Minimum direct gaps in a set of crystals of space group P3m1 that contain phosphorus

The minimum direct gaps tabulated here were calculated for 12 crystals of space group P3m1 that contain phosphorus. The calculations used HSE06@PBE and were run in GPAW 26.7.0. The geometries used here are not relaxed with the same method as the properties. They come from an earlier relaxation with LDA. Of the quantities tabulated, only the mean atomic mass is obtained from the formula rather than calculated.

<table>
<tr><th>crystal</th><th>mean atomic mass (u)</th><th>minimum direct gap (eV)</th></tr>
<tr><td>In3AsP2</td><td>80</td><td>1.06</td></tr>
<tr><td>Al5BPN5</td><td>21</td><td>2.46</td></tr>
<tr><td>GaIn2AsP2</td><td>73</td><td>1.23</td></tr>
<tr><td>In2AsP</td><td>84</td><td>0.91</td></tr>
<tr><td>Al2GaAsP2</td><td>43</td><td>2.62</td></tr>
<tr><td>Ga3As2P</td><td>65</td><td>1.76</td></tr>
<tr><td>Ga7InP8</td><td>53</td><td>1.75</td></tr>
<tr><td>B6Sb5P</td><td>59</td><td>1.27</td></tr>
<tr><td>GaB2PN2</td><td>25</td><td>2.26</td></tr>
<tr><td>Al3As2P</td><td>44</td><td>2.91</td></tr>
<tr><td>GaBSbP</td><td>58</td><td>1.61</td></tr>
<tr><td>GaAlP2</td><td>40</td><td>2.58</td></tr>
</table>

Crystals with a higher mean atomic mass tend, on the whole, to have a smaller minimum direct gap. Al3As2P and Al5BPN5 illustrate an exception: the mean atomic mass of Al3As2P (44 u) is higher than that of Al5BPN5 (21 u), but the minimum direct gap of Al3As2P (2.91 eV) is larger than that of Al5BPN5 (2.46 eV).